Band gaps of crystals that contain boron

Below you'll find band gaps of 6 crystals that contain boron, as calculated with LDA in SIESTA 5.4.2. Structures came from an earlier relaxation with r2SCAN. Unlike the other columns, the mean atomic mass follows from the formula alone.

```
crystal         band gap (eV)  mean atomic mass (u)
Sc2Al3BN6 (Cm)           2.76                    22
Si2BP (I-42d)            0.30                    24
AlGa2BN4 (Pm)            3.11                    29
YScB4 (Pmmm)             0.00                    30
TiNbB2 (Amm2)            0.00                    41
MoB (I4_1/amd)           0.00                    53
```

In general, a higher mean atomic mass goes with a smaller band gap in this table. An exception shows up with AlGa2BN4, whose mean atomic mass of 29 u is higher than that of Sc2Al3BN6 (22 u). Its band gap, 3.11 eV, is nonetheless larger than the 2.76 eV of Sc2Al3BN6.